# Computed distance to the site's neighbours, maximum gap near the Fermi level and substitution energy for a set of point defects in crystals that contain silver

What follows is a table of 6 point defects in crystals that contain silver together with their distance to the site's neighbours, maximum gap near the Fermi level and substitution energy, each value calculated with PBEsol in VASP 6.6.1.

```
crystal	crystal structure	defect	mean distance to neighbours (Å)	max. gap near the Fermi level (eV)	substitution energy (eV)
AgI	I4/mmm	S-doped, −0.8% biaxial strain in the (001) plane, cell of 32 atoms	2.6081	0.25	1.1
Y2CoAgSb2	R3m	Mg-doped, cell of 24 atoms	2.9146	0.26	1.6
AgBr	rock salt	Mg-doped, cell of 32 atoms	2.7083	0.48	-1.6
Cs2InAgCl6	Fm-3m	Hg-doped, cell of 40 atoms	2.6963	0.55	0.5
CsAgBr2	Cmcm	Te-doped, cell of 32 atoms	2.7456	1.52	1.7
LuAgO2	R-3m	Na-doped, cell of 28 atoms	2.1517	2.26	-1.8
```

The largest distance to the site's neighbours in this set belongs to Mg-doped Y2CoAgSb2 (2.9146 Å), and the smallest distance to the site's neighbours belongs to Na-doped LuAgO2 (2.1517 Å). In general, a higher substitution energy goes along with a larger distance to the site's neighbours in these crystals, with some exceptions. The tendency does not hold for S-doped AgI and Mg-doped AgBr. Here the crystal with the higher substitution energy is S-doped AgI (1.1 eV against -1.6 eV), but the distance to the site's neighbours of S-doped AgI (2.6081 Å) is smaller than that of Mg-doped AgBr (2.7083 Å).

The defects are neutral, and their energies refer to atoms exchanged with the pure elements.